Computed band gaps: crystals of space group Pnma

This table holds calculated band gaps of 6 crystals of space group Pnma. Method: r2SCAN+D3(BJ), program: the unnamed code. Atomic positions and cells were first relaxed with r2SCAN. Unlike the other columns, mean atomic mass needs no calculation beyond the formula.

```
crystal  mean atomic mass (u)  band gap (eV)
CuBiS2                     84           0.73
CuAsS2                     51           0.39
CaVO3                      28           0.00
CuSbS2                     62           0.96
CsSnBr3                    98           2.84
CsSnCl3                    72           3.47
```

The band gap is largest for CsSnCl3, at 3.47 eV, and smallest for CaVO3, at 0.00 eV. A higher mean atomic mass is mostly found in crystals whose band gap is larger. An exception: CuSbS2 has a larger band gap than CuBiS2 (0.96 eV against 0.73 eV), while its mean atomic mass is lower (62 u against 84 u). CuAsS2 0.39 eV, CuSbS2 0.96 eV, CuBiS2 0.73 eV: only one element changes, down the group, and the band gap does not move in one direction.